Here we turn to 8 iridium-doped crystals. Their change in volume per atom, substitution energy and distance to the site's neighbours, as calculated with PET-OMat-S in UPET, are listed in the table that follows.

| crystal | crystal structure | defect | change in volume (%) | substitution energy (eV) | mean distance to neighbours (Å) |
|---|---|---|---|---|---|
| TiPtGe | half-Heusler | Ir-doped, cell of 24 atoms | 0.032 | 0.317 | 2.561 |
| AlP | zinc blende | Ir-doped, cell of 54 atoms | -0.267 | 2.558 | 2.323 |
| AlRu | CsCl type | Ir-doped, cell of 32 atoms | -0.023 | -0.908 | 2.612 |
| In2S3 | R-3c | Ir-doped, cell of 30 atoms | -2.571 | 0.684 | 2.412 |
| Al3CoNiPt | C2/m | Ir-doped, cell of 24 atoms | -0.615 | 0.078 | 2.734 |
| MgTa2O6 | P4_2/mnm | Ir-doped, cell of 36 atoms | -0.537 | 8.416 | 1.993 |
| FeNi4Pd2Pt | P4mm | Ir-doped, cell of 32 atoms | -0.252 | 0.636 | 2.635 |
| MnFe6Co | P4/mmm | Ir-doped, cell of 32 atoms | 1.617 | 0.019 | 2.514 |

On the whole, crystals with a higher substitution energy tend to have a smaller distance to the site's neighbours, although the trend is not without exceptions. Ir-doped FeNi4Pd2Pt is one case that doesn't fit. Its substitution energy of 0.636 eV is higher than the 0.019 eV of Ir-doped MnFe6Co. Its distance to the site's neighbours of 2.635 Å is larger than the 2.514 Å of Ir-doped MnFe6Co.

A further exception appears when we compare Ir-doped Al3CoNiPt with Ir-doped AlRu. Although Ir-doped Al3CoNiPt has a higher substitution energy than Ir-doped AlRu, 0.078 eV as opposed to -0.908 eV, its distance to the site's neighbours is larger, at 2.734 Å compared with 2.612 Å. The substitution energy ranges from -0.908 eV for Ir-doped AlRu up to 8.416 eV for Ir-doped MgTa2O6. The energies listed are those of neutral defects, where atoms are exchanged with the pure elements.